**Results for crystals that contain phosphorus: minimum direct gaps**

Listed below are 10 crystals that contain phosphorus together with their minimum direct gaps. These values were obtained from HSEsol calculations in the unnamed code. Prior to these calculations, all structures were relaxed with PBEsol. The mean atomic mass listed in the table is obtained from the formula and not from the calculations.

```
crystal,structure,mean atomic mass (u),minimum direct gap (eV)
InP,Pa-3,72.9,0.26
AlIn4Sb2P3,Cm,82.3,0.52
KCd4P3,R-3m,72.7,0.53
AlIn4As3P2,I-4m2,77.3,1.12
NaZnP,P6_3mc,39.8,1.33
Si3P4,P31c,29.7,1.36
Cu4SnP10,R3m,45.5,1.42
NaMgP,P6_3mc,26.1,1.46
Ga5As3P2,R3m,63.5,1.71
B2PN,P3m1,16.7,1.79
```

The data indicate that mean atomic mass and minimum direct gap tend to move in opposite directions. A higher mean atomic mass is mostly accompanied by a smaller minimum direct gap. This does not hold for Ga5As3P2 and Si3P4. The mean atomic mass is 63.5 u for Ga5As3P2 and 29.7 u for Si3P4, whereas the minimum direct gap is 1.71 eV for Ga5As3P2 and 1.36 eV for Si3P4, so that the minimum direct gap of Ga5As3P2 is larger. Averaged over the 3 crystals that contain indium, the minimum direct gap is 0.63 eV. For the others, the average is 1.37 eV. Of the crystals in the table, B2PN has the largest minimum direct gap, at 1.79 eV, and InP has the smallest, at 0.26 eV.